### Calculated bulk modulus and longitudinal speed of sound for crystals that contain molybdenum

We used UPET with PET-OMat-S to calculate the bulk modulus and longitudinal speed of sound of 14 crystals that contain molybdenum. The table shows what came out.

\begin{tabular}{lrrr}
\hline
crystal & structure & bulk modulus (GPa) & longitudinal speed of sound (km/s) \\
\hline
CrMo3N4 & P2/m & 326.4 & 8.4 \\
NbMo3N4 & P2/m & 331.9 & 8.3 \\
MoSiN2 & P3m1 & 237.6 & 8.2 \\
AlMo2N3 & R32 & 297.1 & 7.8 \\
V3Mo2N5 & R-3m & 290.2 & 7.6 \\
Hf2NbMoC4 & R3m & 266.9 & 6.9 \\
RuMo3Si4 & P-6m2 & 204.9 & 6.8 \\
InMoO4 & Cmmm & 176.4 & 6.8 \\
ZrMo3N4 & Cmmm & 289.8 & 6.7 \\
Mo3As2P & P-62c & 190.6 & 6.5 \\
NiMo & P4/mmm & 228.9 & 6.0 \\
AlRu2Mo & Heusler & 237.3 & 5.9 \\
Ta2W2Mo3 & C2/m & 247.3 & 5.1 \\
CrMoSb4 & P2/m & 52.9 & 3.6 \\
\hline
\end{tabular}

Looking at the longitudinal speed of sound, the two ends are CrMo3N4 (8.4 km/s) and CrMoSb4 (3.6 km/s). In general, the longitudinal speed of sound and the bulk modulus go up together, although not in every case.

InMoO4 and Ta2W2Mo3 depart from this pattern. The longitudinal speed of sound is higher for InMoO4 (6.8 km/s) than for Ta2W2Mo3 (5.1 km/s), yet the bulk modulus of InMoO4, at 176.4 GPa, is lower than the 247.3 GPa found for Ta2W2Mo3. Likewise, for MoSiN2 and ZrMo3N4 the longitudinal speed of sound is higher for MoSiN2 (8.2 km/s against 6.7 km/s), but the bulk modulus does not go along with it: 237.6 GPa for MoSiN2 is lower than 289.8 GPa for ZrMo3N4. The 6 crystals that contain nitrogen have a mean longitudinal speed of sound of 7.8 km/s, compared with 6.0 km/s for the others.